Crystals of space group Cm: calculated mean nearest-neighbour distance and band gap

For 6 crystals of space group Cm, the mean nearest-neighbour distance and band gap were calculated with PBE using SIESTA, and the results are collected in the table below.

| crystal | mean nearest-neighbour distance (Å) | band gap (eV) |
|---|---|---|
| Al4Sb3As | 2.61 | 0.782 |
| YSc2Al2N5 | 2.12 | 0.591 |
| Al6SbAs3P2 | 2.45 | 0.966 |
| Ta2NbCN2 | 2.11 | 0.000 |
| AlGa4InP6 | 2.41 | 1.263 |
| YAl2In2N5 | 2.01 | 1.222 |

Sorting by band gap does not bring the mean nearest-neighbour distance into any recognisable order. Averaged over the 3 crystals that contain nitrogen, the band gap is 0.604 eV. The remaining crystals average 1.004 eV. AlGa4InP6 tops the table for band gap with 1.263 eV, while Ta2NbCN2 comes last with 0.000 eV.